# On the mean nearest-neighbour distance, band gap and density of crystals of space group Cm that contain phosphorus

The table lists mean nearest-neighbour distance, band gap and density for 18 crystals of space group Cm that contain phosphorus, calculated with AM05 in SIESTA.

```
crystal        mean nearest-neighbour distance (Å)  band gap (eV)  density (g/cm³)
Bi3P                                          2.84            0.0              9.0
Ta2SbPS2                                      2.49            0.0              8.6
AlGa3Bi3P                                     2.57            0.0              6.4
Ti2Tl2AsPSe10                                 2.46            0.7              5.0
In8SbAsP6                                     2.58            0.0              4.9
AlGa3Sb3P                                     2.52            0.0              4.9
Ga2In6SbAsP6                                  2.50            0.2              4.8
In5AsP4                                       2.57            0.4              4.8
Ga5In3SbAsP6                                  2.44            0.1              4.7
Ga6In2SbAsP6                                  2.42            0.2              4.6
AlIn3SbP3                                     2.53            0.0              4.5
Ga8SbAsP6                                     2.39            0.6              4.5
GaSb2AsP2                                     2.50            0.2              4.4
Ga5AsP4                                       2.38            1.5              4.3
Al6GaAs6P                                     2.45            1.5              3.7
AlB6P3N4                                      1.71            0.0              3.3
Al2AsP                                        2.40            1.4              3.0
Al3GaP4                                       2.38            1.5              2.8
```

Broadly, a crystal with a larger mean nearest-neighbour distance also has a higher density. Compared with Ta2SbPS2, In5AsP4 has a larger mean nearest-neighbour distance (2.57 Å, 2.49 Å) and still a lower density (4.8 g/cm³, 8.6 g/cm³). Ta2SbPS2 and Ga2In6SbAsP6 have nearly the same mean nearest-neighbour distance (2.49 Å, 2.50 Å) but clearly different densities (8.6 g/cm³, 4.8 g/cm³).